# Computed band gaps, crystals of space group R3

Calculated band gaps for 9 crystals of space group R3 are tabulated here. Method: r2SCAN, program: VASP. These calculations use structures previously relaxed with LDA. Mean atomic mass comes from the formula alone, not from the calculations.

| crystal | mean atomic mass (u) | band gap (eV) |
|---|---|---|
| Sc3GaO6 | 30 | 5.036 |
| Mg2ZrGeO6 | 31 | 4.920 |
| Li2NbOsO6 | 39 | 0.000 |
| MgZnGe2O6 | 33 | 3.907 |
| MgZnSi2O6 | 24 | 5.671 |
| Al2GaInS6 | 43 | 2.329 |
| MgZnSn2O6 | 42 | 2.866 |
| Si3Ge3N8 | 30 | 3.793 |
| MgHfBi2O6 | 72 | 3.516 |

The mean atomic mass tends to fall as the band gap rises, with some exceptions. Not every pair follows this. For MgHfBi2O6 the band gap is 3.516 eV, for Li2NbOsO6 it is 0.000 eV, yet the mean atomic mass of MgHfBi2O6, at 72 u, is higher than the 39 u of Li2NbOsO6. The band gap is largest for MgZnSi2O6 and smallest for Li2NbOsO6, at 5.671 eV and 0.000 eV.